# Calculated mean nearest-neighbour distance, bulk modulus, maximum zone-centre phonon frequency without LO shift and minimum optical phonon frequency of crystals that contain gold

For this part of the work we calculated the mean nearest-neighbour distance, bulk modulus, maximum zone-centre phonon frequency without LO shift and minimum optical phonon frequency of 14 crystals that contain gold, using PBEsol as implemented in the unnamed code, and the results are collected in the table below.

| crystal | structure | mean nearest-neighbour distance (Å) | bulk modulus (GPa) | max. phonon at Γ, no LO shift (cm⁻¹) | min. optical phonon at Γ (cm⁻¹) |
|---|---|---|---|---|---|
| GaAuSnS4 | I-4 | 2.339 | 36.35 | 345.7 | 25.66 |
| AlGa2Au3O6 | C2/m | 1.977 | 180.36 | 672.5 | 99.99 |
| Al2CoAu | Heusler | 2.602 | 165.05 | 297.9 | 108.00 |
| AuSnAs | C2 | 2.542 | 52.71 | 235.1 | 40.05 |
| Ag2AuSb | P3m1 | 2.882 | 100.92 | 164.1 | 23.75 |
| YGaAu | P6_3/mmc | 2.760 | 98.40 | 205.6 | 33.17 |
| AgAu2Sn3 | R-3c | 2.801 | 85.39 | 181.7 | 37.73 |
| Au7Sn | Fm-3m | 2.923 | 151.95 | 146.4 | 38.77 |
| InAu6Sn | Fm-3m | 2.952 | 133.90 | 141.0 | 34.43 |
| In8Ag3Au | Pm-3m | 2.838 | 59.09 | 153.3 | 50.67 |
| Zn3Au | Cu3Au type | 2.742 | 118.45 | 180.9 | 81.34 |
| NbAuN2 | R-3m | 2.046 | 215.31 | 739.0 | 64.46 |
| CuAu5Sn6 | P-3m1 | 2.746 | 90.53 | 217.4 | 29.66 |
| Zn6Ni5Au | Pmmm | 2.509 | 167.42 | 254.0 | 86.29 |

Of all the entries, InAu6Sn shows the largest mean nearest-neighbour distance, namely 2.952 Å, and AlGa2Au3O6 the smallest, namely 1.977 Å. In most cases, the crystals whose maximum zone-centre phonon frequency without LO shift is higher are those whose mean nearest-neighbour distance is smaller. This tendency does not hold everywhere. YGaAu has a higher maximum zone-centre phonon frequency without LO shift than Zn3Au (205.6 cm⁻¹ against 180.9 cm⁻¹), yet its mean nearest-neighbour distance of 2.760 Å is larger than the 2.742 Å of Zn3Au.